Listed are 16 crystals that contain cadmium with their shear modulus, volume per atom and elastic constant C11, all calculated with SevenNet-l3i5 as implemented in SevenNet.

```
crystal      structure  shear modulus (GPa)  volume per atom (Å³)  C11 (GPa)
Mg2ZnCdO4         P4mm                 46.7                 11.05     256.29
Sc3CdC           Pm-3m                 45.6                 19.01     174.56
CdCuO2          P4/mmm                 45.3                 11.79     264.72
Mg2Zn2CdO5         R3m                 34.4                 13.21     171.95
Sr2CdSi2O7     P-42_1m                 28.4                 15.37     121.41
Li2ZnCdF6           R3                 25.5                 11.78      96.15
Sr2Cd5Co5        P-6m2                 21.7                 20.39      76.68
Sr2Cd5Ni5        P-6m2                 21.7                 20.03      78.05
ZnCd2Se3         I-4m2                 16.1                 27.73      74.41
MgCd2SeS2         P3m1                 16.0                 26.36      74.44
CdPb2Te3         P-3m1                 15.0                 33.11      59.16
Cd6Se5S             R3                 13.8                 29.32      65.66
MnCd2SeS2         P3m1                 12.8                 26.07      74.32
CdCu2O3           P3m1                 11.4                 13.46     145.82
Li4Cd2SnPb        R-3m                  7.2                 19.59      47.84
Mn3ZnCd2Te6       P312                  7.0                 26.00      60.59
```

The volume per atom of CdPb2Te3, 33.11 Å³, is the largest volume per atom listed, while that of Mg2ZnCdO4, 11.05 Å³, is the smallest volume per atom. In general, the elastic constant C11 is lower where the volume per atom is larger.

Compare ZnCd2Se3 with Li4Cd2SnPb: the volume per atom is 27.73 Å³ against 19.59 Å³, while the elastic constant C11 is 74.41 GPa against 47.84 GPa, so the elastic constant C11 of ZnCd2Se3 is higher despite its larger volume per atom. Sc3CdC and Li2ZnCdF6 likewise break the trend. The volume per atom of Sc3CdC is larger, at 19.01 Å³ compared with 11.78 Å³, whereas its elastic constant C11 is higher: 174.56 GPa against 96.15 GPa for Li2ZnCdF6. CdCuO2 and Li2ZnCdF6 nearly match in volume per atom, at 11.79 Å³ and 11.78 Å³, while their elastic constants C11 of 264.72 GPa and 96.15 GPa are well apart.